With GFN1-xTB in tblite, the volume per atom and density were calculated for 14 crystals that contain silicon. The table collects the results. No calculation is needed for the mean atomic mass, which follows from the formula alone.

| crystal | structure | volume per atom (Å³) | density (g/cm³) | mean atomic mass (u) |
|---|---|---|---|---|
| SiC3 | Cm | 8.588 | 3.10 | 16 |
| SiC3 | Fmm2 | 8.707 | 3.06 | 16 |
| SiGe | Iba2 | 21.285 | 3.93 | 50 |
| Si2Ge4Sn3C | Imm2 | 22.318 | 5.32 | 71 |
| Si2Ge | C2/m | 22.745 | 3.13 | 43 |
| Si7Ge8Sn | Cm | 23.622 | 3.94 | 56 |
| Si4GeSn | C222_1 | 23.719 | 3.54 | 51 |
| SiGe4 | I-4m2 | 23.852 | 4.44 | 64 |
| Si2Ge5Sn | P-42m | 24.421 | 4.57 | 67 |
| SiGe2Sn | P31m | 25.623 | 4.73 | 73 |
| SiGeSn | C2/m | 25.731 | 4.72 | 73 |
| SiSn | Pm | 25.986 | 4.69 | 73 |
| SiSn | Pnnm | 27.137 | 4.49 | 73 |
| SiSn2 | Imma | 29.270 | 5.02 | 89 |

As a tendency, mean atomic mass and volume per atom rise together. Entries with a higher mean atomic mass generally show a larger volume per atom. One exception is Si2Ge4Sn3C: its mean atomic mass is higher than that of Si4GeSn (71 u against 51 u), yet its volume per atom is smaller, at 22.318 Å³ against 23.719 Å³. The largest volume per atom in the table belongs to SiSn2, at 29.270 Å³, and the smallest to SiC3 (Cm), at 8.588 Å³.